## Calculated lattice parameter a and density of states near the Fermi level for crystals of space group R3m that contain carbon

The table lists the lattice parameter a and density of states near the Fermi level of 12 crystals of space group R3m that contain carbon, as calculated with optB88-vdW in CP2K.

```
crystal,a (Å),DOS within 0.2 eV of the Fermi level (states/eV per atom)
Si4GeC5,2.7401,0.2
Si3GeSn2C4,3.2098,0.2
Hf2Si3C5,3.0859,0.3
NbAlSiC,3.0697,0.3
Hf2NbMoC4,3.2102,0.3
TiVCN,2.9781,0.4
HfVCN,3.1095,0.5
ZrVCN,3.1367,0.5
Zn2Ga2C3,3.4199,0.5
WMoC,2.9796,0.5
RuWC,2.9282,0.7
ZrNbSiC,3.2896,0.7
```

A lattice parameter a of 3.4199 Å is calculated for Zn2Ga2C3, the largest value in the table. The smallest, 2.7401 Å, belongs to Si4GeC5. The density of states near the Fermi level and the lattice parameter a do not appear to be related in any clear way here.